Table of surface energy and electron affinity across films that contain zirconium

The following table gives calculated surface energy and electron affinity for 6 films that contain zirconium. The calculations used PBE and were carried out in SIESTA.

<table>
<tr><th>crystal</th><th>crystal structure</th><th>film</th><th>surface energy (J/m²)</th><th>electron affinity (eV)</th></tr>
<tr><td>Zr3VO8(001)</td><td>Immm</td><td>6.8 Å</td><td>0.490</td><td>4.27</td></tr>
<tr><td>ZrGeO4(100)</td><td>Cmmm</td><td>9.9 Å</td><td>0.826</td><td>7.01</td></tr>
<tr><td>ZrSiO4(110)</td><td>I4_1/amd</td><td>7.1 Å</td><td>1.217</td><td>3.68</td></tr>
<tr><td>ZrSiC2(11-20)</td><td>R3m</td><td>8.3 Å</td><td>1.378</td><td>2.68</td></tr>
<tr><td>ZrO2(100)</td><td>P4_2/nmc</td><td>5.4 Å</td><td>1.687</td><td>2.17</td></tr>
<tr><td>ZrHfO4(001)</td><td>P2_1</td><td>5.3 Å</td><td>2.041</td><td>1.18</td></tr>
</table>

The highest surface energy in the table belongs to ZrHfO4(001), and the lowest surface energy belongs to Zr3VO8(001). Sorting by surface energy and by electron affinity gives broadly opposite orders, since crystals with a higher surface energy tend to have a smaller electron affinity. When ZrGeO4(100) and Zr3VO8(001) are compared, the tendency is reversed: ZrGeO4(100) has the higher surface energy, 0.826 J/m² against 0.490 J/m², yet its electron affinity is larger, 7.01 eV against 4.27 eV.